For 9 films with (010) faces, the table gives the density of states near the Fermi level and work function as calculated in the unnamed code at the PBEsol level.

```
crystal,crystal structure,film,DOS within 0.2 eV of the Fermi level (states/eV per atom),work function (eV)
WP2(010),C2/m,9.4 Å,0.451,4.893
AgAu3(010),C2/m,8.6 Å,0.267,4.888
VW3(010),Cmmm,11.1 Å,0.768,4.883
FeCoNi(010),–,"9 Å, Fe at the surface",1.175,4.769
PtGe(010),Pnma,5.5 Å,0.485,4.752
TaWMoP3(010),Amm2,9.7 Å,0.656,4.515
GaInSb2(010),Cm,11.4 Å,0.421,4.298
Ti2SiGe(010),–,"7 Å, Ge at the surface",0.742,4.053
Y2Al3SiSn(010),Cm,8.2 Å,0.534,4.022
```

The work function ranges from 4.022 eV for Y2Al3SiSn(010) to 4.893 eV for WP2(010). Sorting the rows by density of states near the Fermi level leaves the work function without any recognisable pattern.